### Minimum optical phonon frequency, Debye temperature and mean nearest-neighbour distance of crystals that contain nickel

In the table that follows, each of 12 crystals that contain nickel is listed with its minimum optical phonon frequency, Debye temperature and mean nearest-neighbour distance, as calculated in UPET with PET-OMat-S.

```json
[
  {"crystal": "Hf4Co3Ni (Im-3m)", "min. optical phonon at Γ (cm⁻¹)": 23, "elastic Debye temperature (K)": 255.2, "mean nearest-neighbour distance (Å)": 2.7344},
  {"crystal": "In3Ni2Cu (Cmmm)", "min. optical phonon at Γ (cm⁻¹)": 58, "elastic Debye temperature (K)": 283.0, "mean nearest-neighbour distance (Å)": 2.6405},
  {"crystal": "InNiPdSb (Pmn2_1)", "min. optical phonon at Γ (cm⁻¹)": 53, "elastic Debye temperature (K)": 230.0, "mean nearest-neighbour distance (Å)": 2.6212},
  {"crystal": "ZnFeNiAg (Pmm2)", "min. optical phonon at Γ (cm⁻¹)": 88, "elastic Debye temperature (K)": 308.7, "mean nearest-neighbour distance (Å)": 2.5913},
  {"crystal": "Ni2Cu3Ag (Pm)", "min. optical phonon at Γ (cm⁻¹)": 80, "elastic Debye temperature (K)": 350.7, "mean nearest-neighbour distance (Å)": 2.5176},
  {"crystal": "Co4NiCu2Ir (P2/m)", "min. optical phonon at Γ (cm⁻¹)": 80, "elastic Debye temperature (K)": 406.4, "mean nearest-neighbour distance (Å)": 2.5167},
  {"crystal": "Zr3NiSi4 (Pm)", "min. optical phonon at Γ (cm⁻¹)": 103, "elastic Debye temperature (K)": 382.2, "mean nearest-neighbour distance (Å)": 2.5095},
  {"crystal": "CoNiCu (Imm2)", "min. optical phonon at Γ (cm⁻¹)": 166, "elastic Debye temperature (K)": 431.4, "mean nearest-neighbour distance (Å)": 2.4865},
  {"crystal": "MnFe2Co3Ni6 (Pmm2)", "min. optical phonon at Γ (cm⁻¹)": 114, "elastic Debye temperature (K)": 473.5, "mean nearest-neighbour distance (Å)": 2.4771},
  {"crystal": "NiRuGe2 (Pmc2_1)", "min. optical phonon at Γ (cm⁻¹)": 98, "elastic Debye temperature (K)": 395.7, "mean nearest-neighbour distance (Å)": 2.4137},
  {"crystal": "LiNiP (Pnma)", "min. optical phonon at Γ (cm⁻¹)": 124, "elastic Debye temperature (K)": 509.6, "mean nearest-neighbour distance (Å)": 2.3540},
  {"crystal": "BaNi3O4 (Cmmm)", "min. optical phonon at Γ (cm⁻¹)": 113, "elastic Debye temperature (K)": 380.6, "mean nearest-neighbour distance (Å)": 2.0155}
]
```

The Debye temperature is highest for LiNiP, at 509.6 K, and lowest for InNiPdSb, at 230.0 K. Broadly speaking, the crystals with a higher minimum optical phonon frequency are also those with a higher Debye temperature, though the link is a tendency rather than a rule. BaNi3O4 and Co4NiCu2Ir go against this tendency. BaNi3O4 has the higher minimum optical phonon frequency (113 cm⁻¹ against 80 cm⁻¹), yet its Debye temperature is lower: 380.6 K against 406.4 K.